This entry holds the shear modulus and basal-plane lattice thermal conductivity at 300 K of 15 crystals of space group I-4m2, as calculated with PBEsol in VASP.

| crystal | shear modulus (GPa) | basal-plane lattice thermal conductivity at 300 K (W/(m K)) |
|---|---|---|
| Cd3Te2S | 14.7 | 4.1 |
| Mg3Te2S | 12.7 | 6.9 |
| In2CuAsS2 | 24.9 | 7.1 |
| Mg2Zn2CdSe5 | 19.0 | 7.8 |
| NbGaO4 | 48.3 | 8.1 |
| Mg3SeS2 | 17.1 | 14.8 |
| NbAlO4 | 67.2 | 16.7 |
| Al2InP2N | 44.1 | 17.5 |
| Al2InAs3 | 34.3 | 21.6 |
| AlGa2Sb3 | 30.4 | 31.4 |
| Al2InP3 | 40.4 | 33.5 |
| In3AsP2 | 30.4 | 35.5 |
| AlGa2As2P | 44.6 | 39.6 |
| GaB2SbAs2 | 72.5 | 66.6 |
| Ga2InN3 | 82.5 | 96.8 |

In most pairs of crystals, the one with the higher basal-plane lattice thermal conductivity at 300 K also has the higher shear modulus. Compare In3AsP2 and NbGaO4: basal-plane lattice thermal conductivity at 300 K 35.5 W/(m K) and 8.1 W/(m K), shear modulus 30.4 GPa and 48.3 GPa. Here the crystal with the higher basal-plane lattice thermal conductivity at 300 K has the lower shear modulus, against the trend. Of all entries, Ga2InN3 shows the highest shear modulus (82.5 GPa) and Mg3Te2S the lowest (12.7 GPa). Averaged over the 4 crystals that contain sulfur, the shear modulus is 17.4 GPa. For the rest it is 46.7 GPa.